Calculated lattice parameter a and minimum optical phonon frequency for crystals of space group Fmm2 that contain selenium

Here we compare 9 crystals of space group Fmm2 that contain selenium. We calculate their lattice parameter a and minimum optical phonon frequency with PET-OMAD-S, using UPET.

| crystal | a (Å) | min. optical phonon at Γ (cm⁻¹) |
|---|---|---|
| Li3PSe2S2 | 8.04 | 62.0 |
| Mg2Zn2Te3Se | 8.61 | 52.1 |
| Mg2Pb2Te3Se | 9.11 | 35.3 |
| Mg2Hg2Te3Se | 9.04 | 14.8 |
| In4Te2SeS | 6.91 | -27.7 |
| Pb2Se3S | 7.66 | -52.9 |
| Sn2Se3S | 7.30 | -89.2 |
| Ge2Se3S | 6.83 | -104.6 |
| Si2Se3S | 6.33 | -168.7 |

Where the minimum optical phonon frequency is higher, the lattice parameter a tends to be larger too. The tendency fails for Li3PSe2S2 against Mg2Pb2Te3Se: the minimum optical phonon frequency of Li3PSe2S2 is higher (62.0 cm⁻¹ versus 35.3 cm⁻¹), and still its lattice parameter a is smaller (8.04 Å versus 9.11 Å). We follow one element down its group in Si2Se3S 6.33 Å, Ge2Se3S 6.83 Å, Sn2Se3S 7.30 Å, Pb2Se3S 7.66 Å. The lattice parameter a rises at every step. The lattice parameter a is largest for Mg2Pb2Te3Se and smallest for Si2Se3S: 9.11 Å against 6.33 Å. We write imaginary phonon frequencies here with a minus sign. Any such entry indicates that this form of the structure is unstable.